### Calculated minimum optical phonon frequency, bulk modulus, longitudinal speed of sound and transverse speed of sound of crystals that contain copper

The following table summarizes the minimum optical phonon frequency, bulk modulus, longitudinal speed of sound and transverse speed of sound calculated for 6 crystals that contain copper, where every calculation used PET-OMat-S in UPET.

```
crystal,structure,min. optical phonon at Γ (cm⁻¹),bulk modulus (GPa),longitudinal speed of sound (km/s),transverse speed of sound (km/s)
Al3NiCuRh,Amm2,69,152,6.02,3.117
Al2NiCu,R3m,91,119,5.71,2.860
CuIr,R-3m,117,227,4.72,2.428
TaCo3Cu2,Cm,86,170,4.82,2.401
Co3Cu3Sn2,Amm2,85,131,4.67,2.392
Co2Cu2Ag,R3m,54,142,4.78,2.359
```

- The highest longitudinal speed of sound in the table is found for Al3NiCuRh, at 6.02 km/s, and the lowest for Co3Cu3Sn2, at 4.67 km/s.
- In general, a higher transverse speed of sound goes along with a higher longitudinal speed of sound in this set.
- Not all pairs follow the trend. For CuIr, the transverse speed of sound is higher than for TaCo3Cu2 (2.428 km/s against 2.401 km/s), while the longitudinal speed of sound of CuIr (4.72 km/s) is lower than that of TaCo3Cu2 (4.82 km/s).
- The 3 crystals that contain cobalt have a mean longitudinal speed of sound of 4.76 km/s, while the remaining ones average 5.48 km/s.